Calculated maximum atomic spin moments of crystals of three elements

This page collects calculated maximum atomic spin moments for 9 crystals of three elements. The calculations used LDA as implemented in CP2K 2026.2. Structure relaxation was done earlier, with rev-vdW-DF2. The mean atomic mass is not a calculated result. It follows from the formula.

| crystal | structure | max. spin moment of an atom (μB) | mean atomic mass (u) |
|---|---|---|---|
| CrPCl | P-6m2 | 0.00 | 39 |
| CrSbO3 | P4mm | 2.73 | 44 |
| Mn2Sb2O5 | P-3m1 | 4.71 | 48 |
| CrSBr | Pmmn | 3.21 | 55 |
| CrInBr3 | P2_1/c | 4.06 | 81 |
| NiIBr | R3m | 1.23 | 88 |
| CrSiTe3 | R-3 | 3.49 | 93 |
| CrPb2N2 | I4/mmm | 0.00 | 99 |
| MnPb2N2 | I4/mmm | 3.50 | 99 |

The mean atomic mass and the maximum atomic spin moment show no clear relation in this table.